I ran PBEsol calculations in CP2K for 9 crystals of space group P2_1/c. The table gives their band gaps. The mean atomic mass is simply taken from the composition.

| crystal | band gap (eV) | mean atomic mass (u) |
|---|---|---|
| ZrSe2 | 0.206 | 83 |
| TiGeO4 | 1.376 | 31 |
| TaSeN | 0.000 | 91 |
| RhAs2 | 0.288 | 84 |
| CuBO2 | 1.490 | 27 |
| IrCS4 | 0.000 | 55 |
| CoSb2 | 0.000 | 101 |
| WSe3 | 0.000 | 105 |
| YScGa2O6 | 2.239 | 37 |

Band gap and mean atomic mass mostly move in opposite directions. Where the band gap is larger, the mean atomic mass is usually lower. Against this, RhAs2 has a larger band gap than IrCS4 (0.288 eV against 0.000 eV). Its mean atomic mass, 84 u, is higher than that of IrCS4, 55 u. For the 3 crystals that contain oxygen, I get a mean band gap of 1.702 eV. The remaining ones give 0.082 eV.